**Table of outward shift of the neighbours and maximum gap near the Fermi level for nitrogen vacancies**

For 12 nitrogen vacancies, the table gives the outward shift of the neighbours and maximum gap near the Fermi level as calculated in VASP 6.6.1 at the PBE level.

```
crystal    crystal structure                                      defect  mean outward shift of neighbours (Å)  max. gap near the Fermi level (eV)
GaAl3N4                   Cm   N vacancy (site 6 of 8), cell of 31 atoms                                 −0.04                               2.456
Al5GaN6                   R3   N vacancy (site 4 of 4), cell of 47 atoms                                 −0.03                               2.630
InN              zinc blende                 N vacancy, cell of 31 atoms                                 −0.03                               0.925
AlBN2                  P-4m2                 N vacancy, cell of 31 atoms                                  0.02                               1.849
MgGeN2                  R-3m                 N vacancy, cell of 27 atoms                                  0.03                               1.305
LiZnN           half-Heusler                 N vacancy, cell of 47 atoms                                  0.05                               1.306
Ge3Sn3N8                  R3  N vacancy (next to 3 Ge), cell of 27 atoms                                  0.05                               0.626
AlAuC2N4                C2/m   N vacancy (site 1 of 2), cell of 23 atoms                                  0.06                               1.803
ScAl3N4                Pm-3m  N vacancy (next to 6 Al), cell of 31 atoms                                  0.07                               2.143
Sc2AlN3                 Immm   N vacancy (site 2 of 2), cell of 29 atoms                                  0.07                               0.550
Sc3AlInN5                R3m   N vacancy (site 5 of 5), cell of 29 atoms                                  0.10                               0.541
Y3Sc2AlN6               P3m1   N vacancy (site 1 of 6), cell of 35 atoms                                  0.13                               0.468
```

The N vacancy in Y3Sc2AlN6 has the largest outward shift of the neighbours in the table, 0.13 Å, and the N vacancy in GaAl3N4 has the smallest outward shift of the neighbours, −0.04 Å. Compared pair by pair, the crystal whose maximum gap near the Fermi level is larger usually has the smaller outward shift of the neighbours. The N vacancy in ScAl3N4 and the N vacancy in InN go against this tendency. The N vacancy in ScAl3N4 has the larger maximum gap near the Fermi level (2.143 eV against 0.925 eV), yet its outward shift of the neighbours is larger: 0.07 Å against −0.03 Å. Averaged over the 4 crystals that contain scandium, the outward shift of the neighbours is 0.09 Å. For the rest it is 0.01 Å.